# Bulk modulus, formation energy and maximum zone-centre phonon frequency without LO shift of crystals of space group I4/mcm

Calculations with PBEsol in VASP 6.6.1 were performed for 9 crystals of space group I4/mcm, and the resulting bulk modulus, formation energy and maximum zone-centre phonon frequency without LO shift are collected in the table below.

<table>
<tr><th>crystal</th><th>bulk modulus (GPa)</th><th>formation energy (eV/atom)</th><th>max. phonon at Γ, no LO shift (cm⁻¹)</th></tr>
<tr><td>Cr2B</td><td>315.51</td><td>-0.42</td><td>667.0</td></tr>
<tr><td>Ta2Be</td><td>196.79</td><td>-0.15</td><td>584.1</td></tr>
<tr><td>Al5Pt</td><td>110.59</td><td>-0.44</td><td>455.1</td></tr>
<tr><td>Al5Ni</td><td>101.60</td><td>-0.25</td><td>414.4</td></tr>
<tr><td>PdSi2</td><td>152.24</td><td>-0.22</td><td>391.1</td></tr>
<tr><td>Ti2Fe</td><td>156.60</td><td>-0.22</td><td>328.2</td></tr>
<tr><td>Hf2Ge</td><td>144.53</td><td>-0.72</td><td>260.0</td></tr>
<tr><td>Zr2Fe</td><td>133.22</td><td>-0.18</td><td>254.3</td></tr>
<tr><td>In2Ni</td><td>90.11</td><td>-0.16</td><td>209.0</td></tr>
</table>

Within this table, the formation energy gives no clear indication of the maximum zone-centre phonon frequency without LO shift.